### Density, mean nearest-neighbour distance and band gap computed for crystals that contain calcium

For 19 crystals that contain calcium, density, mean nearest-neighbour distance and band gap were calculated with PBE+D3(BJ) using the unnamed plane-wave code and are tabulated below. Measured band gaps are usually larger than those calculated with PBE+D3(BJ).

```
crystal,density (g/cm³),mean nearest-neighbour distance (Å),band gap (eV)
CaPbI4 (P2/m),5.13,3.1454,2.9
Sr2CaCu2Sb2O8 (I4/mmm),5.60,2.1167,0.0
Ca3PbI8 (P-3m1),4.64,3.1335,3.2
CaCdI4 (P2/m),4.89,3.0367,2.3
CaMg3Cl8 (C2/m),2.33,2.5326,5.3
CaMgCl4 (P2/m),2.30,2.5606,5.0
Ca2BrCl3 (P3m1),2.58,2.7679,5.0
CaPTe3 (R-3),4.77,2.5617,1.4
CaI2 (CdI2 type),4.14,3.1188,3.4
Sr2CaFe2Sb2O8 (I4/mmm),5.60,2.1070,0.0
CaCdBr4 (P2/m),4.29,2.8232,3.0
CaCl2 (R-3m),2.25,2.7450,5.2
CaSe3N (R-3),4.40,2.0896,0.0
CaCdCu2Sn4O8 (I4mm),6.18,2.1219,0.0
CaSe2 (I4/mmm),4.35,2.6465,0.2
CaCuSn2O4 (P4mm),5.70,2.1216,0.0
Sr2CaZn2Sb2O8 (I4/mmm),5.55,2.1375,0.0
CaHBr (P4/nmm),3.53,2.5318,3.9
Sr2CaCu2As2O8 (I4/mmm),5.12,2.0511,0.0
```

Of all entries, CaCdCu2Sn4O8 has the highest density and CaCl2 the lowest density, at 6.18 g/cm³ and 2.25 g/cm³. Crystals with a higher density mostly have a smaller band gap. Compared with CaSe3N, CaPbI4 has the higher density (5.13 g/cm³ against 4.40 g/cm³), yet its band gap of 2.9 eV is larger than the 0.0 eV of CaSe3N.